Band gap and surface energy for a set of films with (110) faces

The table lists the band gap and surface energy of 17 films with (110) faces. All values were calculated with PBE in ABINIT 10.8.3.

```
crystal       crystal structure    film  band gap (eV)  surface energy (J/m²)
ZrSiO4(110)               F-43m   8.8 Å           0.91                    1.4
TaC(110)              rock salt   7.9 Å           0.00                    3.3
PbS(110)              rock salt   6.4 Å           0.00                    0.6
InP(110)            zinc blende   8.4 Å           1.22                    0.6
LiGaAg2(110)            Heusler   4.5 Å           0.00                    0.7
LiH(110)              rock salt  11.4 Å           3.08                    0.7
AgGaS2(110)               I-42d   8.2 Å           1.63                    0.3
SiSe2(110)                I-42d   6.3 Å           1.82                    0.4
SrH2(110)              fluorite  10.4 Å           1.46                    0.5
LiPN2(110)                I-42d   4.8 Å           2.86                    1.8
AlN(110)            zinc blende   7.8 Å           2.26                    2.3
BN(110)             zinc blende   9.0 Å           2.34                    2.8
BaTe(110)             rock salt  12.5 Å           1.23                    0.5
KI(110)               CsCl type  15.4 Å           3.03                    0.1
Pt(110)                     fcc   8.4 Å           0.00                    1.9
Sn(110)                     fcc   5.1 Å           0.00                    0.3
K(110)                      bcc  14.9 Å           0.00                    0.1
```

The band gap does not follow the surface energy in any clear way in this table. If only the 3 crystals that contain nitrogen are counted, the mean surface energy is 2.3 J/m². The other crystals give a mean of 0.8 J/m².